### Computed effective hole masses for a set of crystals that contain gallium

The table lists the effective hole masses of 6 crystals that contain gallium, calculated with PBEsol+D3 in GPAW. Prior to these calculations, the structures were relaxed with PBE. The mean atomic mass in the table was obtained from the chemical formula and was not a result of the calculations.

```
crystal                mean atomic mass (u)  hole mass (mₑ)
Ga2CdSe4 (I-4)                           81           0.296
AlGaSbAs (I2_12_12_1)                    73           0.096
GaAlAs2 (P-4m2)                          62           0.127
AlGa2As2P (Imm2)                         58           0.149
Al2Ga2P3N (Cm)                           38           0.308
GaAlN2 (P3m1)                            31           0.606
```

The effective hole mass was largest for GaAlN2 (0.606 mₑ) and smallest for AlGaSbAs (0.096 mₑ). Crystals with a larger effective hole mass generally had a lower mean atomic mass, although the trend was not strict. An exception was Ga2CdSe4, whose effective hole mass of 0.296 mₑ exceeded the 0.127 mₑ of GaAlAs2, while its mean atomic mass of 81 u was higher than the 62 u of GaAlAs2.